For 7 crystals that contain calcium, the table gives the density and mean nearest-neighbour distance as calculated with PBEsol in SIESTA.

```json
[
  {"crystal": "Ba2CaZr3O9 (Amm2)", "density (g/cm³)": 5.63, "mean nearest-neighbour distance (Å)": 2.178},
  {"crystal": "CaCd2Sb2 (P-3m1)", "density (g/cm³)": 6.13, "mean nearest-neighbour distance (Å)": 2.924},
  {"crystal": "CaMoO3 (I4/mcm)", "density (g/cm³)": 5.20, "mean nearest-neighbour distance (Å)": 2.076},
  {"crystal": "CaCd2 (P6/mmm)", "density (g/cm³)": 5.94, "mean nearest-neighbour distance (Å)": 3.015},
  {"crystal": "Ca4TeSe3 (Pm-3m)", "density (g/cm³)": 4.01, "mean nearest-neighbour distance (Å)": 3.005},
  {"crystal": "CaZrPI (R3m)", "density (g/cm³)": 4.88, "mean nearest-neighbour distance (Å)": 2.757},
  {"crystal": "CaH2 (Pnma)", "density (g/cm³)": 2.05, "mean nearest-neighbour distance (Å)": 2.265}
]
```

The largest mean nearest-neighbour distance in the table belongs to CaCd2, the smallest mean nearest-neighbour distance to CaMoO3. Between mean nearest-neighbour distance and density, the values in the table reveal no clear connection. A nearly equal mean nearest-neighbour distance, 3.015 Å for CaCd2 and 3.005 Å for Ca4TeSe3, does not mean a similar density. The values are 5.94 g/cm³ and 4.01 g/cm³.